# Table of maximum zone-centre phonon frequency without LO shift and lattice parameter a for crystals with the rock-salt structure

For 13 crystals with the rock-salt structure we calculated maximum zone-centre phonon frequency without LO shift and lattice parameter a with MS2, using VASP, and collected the results in the table. Mean atomic masses are listed for reference. They follow from the formula alone.

| crystal | mean atomic mass (u) | max. phonon at Γ, no LO shift (cm⁻¹) | a (Å) |
|---|---|---|---|
| VC | 31.48 | 548.4 | 4.1421 |
| ScN | 29.48 | 338.6 | 4.4990 |
| InN | 64.41 | 269.5 | 4.6407 |
| AlAs | 50.95 | 168.4 | 5.2370 |
| LaS | 85.48 | 262.9 | 5.8530 |
| CaSe | 59.52 | 173.8 | 5.9465 |
| SnSe | 98.84 | 69.0 | 5.9732 |
| LaP | 84.94 | 155.9 | 6.0369 |
| LaSe | 108.94 | 183.8 | 6.0641 |
| SrSe | 83.30 | 136.8 | 6.2676 |
| LaTe | 133.25 | 153.1 | 6.4275 |
| PbTe | 167.40 | 39.0 | 6.4535 |
| BaTe | 132.47 | 93.2 | 7.0312 |

- There is a tendency for the lattice parameter a to be smaller in crystals whose maximum zone-centre phonon frequency without LO shift is higher.
- The tendency does not hold for LaTe and SnSe. The maximum zone-centre phonon frequency without LO shift of LaTe is higher, at 153.1 cm⁻¹ against 69.0 cm⁻¹, but its lattice parameter a is larger: 6.4275 Å against 5.9732 Å.
- Replacing one element by its heavier group neighbours, as in LaS 262.9 cm⁻¹, LaSe 183.8 cm⁻¹, LaTe 153.1 cm⁻¹, decreases the maximum zone-centre phonon frequency without LO shift each time.